For each of 11 crystals with the antifluorite structure the table gives lattice parameter a, electron mean free path at 300 K and electron–phonon coupling constant from r2SCAN calculations run in the unnamed code.

| crystal | a (Å) | electron mean free path at 300 K (nm) | electron–phonon coupling λ |
|---|---|---|---|
| In2Pd | 6.3941 | 15.96 | 0.35 |
| Co2P | 5.1059 | 18.13 | 0.16 |
| In2Rh | 6.3208 | 12.28 | 0.36 |
| Rh2P | 5.5068 | 24.82 | 0.18 |
| Mg2Cd | 6.7028 | 16.25 | 0.35 |
| Ir2P | 5.5480 | 24.35 | 0.24 |
| Al2Au | 6.0110 | 18.61 | 0.35 |
| Ga2Pt | 5.9345 | 8.00 | 0.69 |
| Al2Cu | 5.7348 | 24.10 | 0.27 |
| Ir2Sb | 6.0201 | 24.10 | 0.19 |
| In2Ag | 6.6148 | 12.49 | 0.50 |

Sorting by electron–phonon coupling constant roughly sorts by lattice parameter a as well, with larger lattice parameters a mostly among crystals of larger electron–phonon coupling constant. The tendency fails for Ga2Pt compared with In2Pd. Its electron–phonon coupling constant is larger (0.69 against 0.35), but its lattice parameter a is smaller (5.9345 Å against 6.3941 Å). The series Co2P 5.1059 Å, Rh2P 5.5068 Å, Ir2P 5.5480 Å shows the lattice parameter a increasing steadily as the changing element moves down its group.